Crystals that contain boron compared by band gaps

Calculations with LDA in Elk 10.4.9 provide the band gaps of the 6 crystals that contain boron shown in the table below. The geometries were not optimised in this step, having previously been relaxed with rVV10. It should be kept in mind that the mean atomic mass is determined by the formula, not by the calculations.

```json
[
  {"crystal": "BN (P-6m2)", "band gap (eV)": 4.16, "mean atomic mass (u)": 12.4},
  {"crystal": "BN (P6_3/mmc)", "band gap (eV)": 3.41, "mean atomic mass (u)": 12.4},
  {"crystal": "BN (R3m)", "band gap (eV)": 3.94, "mean atomic mass (u)": 12.4},
  {"crystal": "BP (P6_3/mmc)", "band gap (eV)": 0.00, "mean atomic mass (u)": 20.9},
  {"crystal": "B2AsN (P-6m2)", "band gap (eV)": 0.00, "mean atomic mass (u)": 27.6},
  {"crystal": "B2SbN (P-6m2)", "band gap (eV)": 0.00, "mean atomic mass (u)": 39.3}
]
```

The table shows a broad inverse tendency: where the band gap is larger, the mean atomic mass is usually lower.

As a rule, LDA gives band gaps that are smaller than measured.